Values of volume per atom, formation energy and density for crystals of space group P-43m

Below are 7 crystals of space group P-43m. Their volume per atom, formation energy and density come from calculations with rev-vdW-DF2, run in VASP 6.6.1. One column needs no calculation at all. The mean atomic mass comes straight from the chemical formula.

| crystal | volume per atom (Å³) | mean atomic mass (u) | formation energy (eV/atom) | density (g/cm³) |
|---|---|---|---|---|
| Al4Sb3P | 27.29 | 63.02 | -0.24 | 3.8 |
| Ga4P | 20.67 | 61.97 | 0.14 | 5.0 |
| Ga4Sb3P | 26.98 | 84.39 | -0.15 | 5.2 |
| Ga4As | 22.09 | 70.76 | 0.15 | 5.3 |
| Ga4O | 17.82 | 58.98 | -0.34 | 5.5 |
| Ga4N | 16.81 | 58.58 | 0.18 | 5.8 |
| Ga4C | 16.36 | 58.18 | 0.49 | 5.9 |

Compare the columns for volume per atom and density. Where the volume per atom is larger, the density is mostly lower. Not every pair fits. Compare Ga4Sb3P (volume per atom 26.98 Å³, density 5.2 g/cm³) with Ga4P (volume per atom 20.67 Å³, density 5.0 g/cm³). The volume per atom is larger for Ga4Sb3P, and yet the density is higher. Although Ga4Sb3P has the larger volume per atom, it is the denser crystal. This follows from the mean atomic mass, which is 84.39 u for Ga4Sb3P but only 61.97 u for Ga4P. Dividing mass by volume, the heavier atoms give Ga4Sb3P the higher density. Consider the series Ga4N 16.81 Å³, Ga4P 20.67 Å³, Ga4As 22.09 Å³. Only one element changes, moving down a group, and the volume per atom increases every time. Although Al4Sb3P and Ga4Sb3P agree closely in volume per atom (27.29 Å³ against 26.98 Å³), they differ clearly in density. The values are 3.8 g/cm³ and 5.2 g/cm³. Of the crystals in the table, 3 contain phosphorus. These have a mean volume per atom of 24.98 Å³. The other crystals have a mean of 18.27 Å³.